Calculations with PBEsol, run in the unnamed code, provide the maximum zone-centre phonon frequency without LO shift and longitudinal speed of sound of the 16 crystals that contain ruthenium below.

```
crystal        structure  max. phonon at Γ, no LO shift (cm⁻¹)  longitudinal speed of sound (km/s)
RhRu3         Cu3Au type                                   181                                 7.0
RuWGe2           Heusler                                   211                                 4.8
RuSi           CsCl type                                   235                                 7.1
Ru3OsSb8            C2/m                                   245                                 5.1
TaNbRuW            F-43m                                   246                                 5.4
CoNiRu2             Pmmm                                   248                                 6.6
AlAgRhRu           F-43m                                   272                                 5.5
Ga2Ru               Fddd                                   293                                 5.7
Pd2Ru3Si3Ge2        Cmmm                                   318                                 5.7
Ti2AlRu          Heusler                                   349                                 5.9
Al4Co2CuRu        I4/mmm                                   392                                 6.9
Al2Ru               Fddd                                   470                                 7.2
NiRuSi2           Pmn2_1                                   514                                 7.2
HfNiRuSi2          I-4m2                                   547                                 6.0
HfRuWC             P-6m2                                   663                                 5.4
Ba2RuSnO6          Fm-3m                                   724                                 6.2
```

The mean longitudinal speed of sound is 5.2 km/s for the 3 crystals that contain tungsten and 6.3 km/s for all other entries. The longitudinal speed of sound and the maximum zone-centre phonon frequency without LO shift show no clear relation in this table.